**Computed density, degree of spin polarisation near the Fermi level and mean nearest-neighbour distance for crystals that contain silver**

Calculation setup: PBE, code VASP. The table gives density, degree of spin polarisation near the Fermi level and mean nearest-neighbour distance for 7 crystals that contain silver.

\begin{tabular}{lrrrr}
\hline
crystal & structure & density (g/cm³) & degree of spin polarisation (\%) & mean nearest-neighbour distance (Å) \\
\hline
NiAgPt2 & P4/mmm & 15.4 & 27.13 & 2.76 \\
Ti2Al2Cu3Ag & Pm & 6.3 & 5.14 & 2.55 \\
Al2Co2Ag & I4/mmm & 6.8 & 51.29 & 2.53 \\
AlCo2Ag2As & P3m1 & 7.8 & 11.13 & 2.43 \\
FeAgSO & R3m & 6.5 & 41.89 & 2.25 \\
K2CoAgF6 & Fm-3m & 3.8 & 69.78 & 2.21 \\
LiV2AgO4 & P2/m & 4.9 & 98.57 & 1.98 \\
\hline
\end{tabular}

Of all entries, NiAgPt2 has the highest density, at 15.4 g/cm³. K2CoAgF6 has the lowest, at 3.8 g/cm³. Sorting by density roughly sorts by mean nearest-neighbour distance as well, with a higher density usually meaning a larger mean nearest-neighbour distance. The tendency breaks for AlCo2Ag2As and Ti2Al2Cu3Ag. Although the density of AlCo2Ag2As (7.8 g/cm³) is higher than that of Ti2Al2Cu3Ag (6.3 g/cm³), the mean nearest-neighbour distance of AlCo2Ag2As (2.43 Å) is smaller than that of Ti2Al2Cu3Ag (2.55 Å).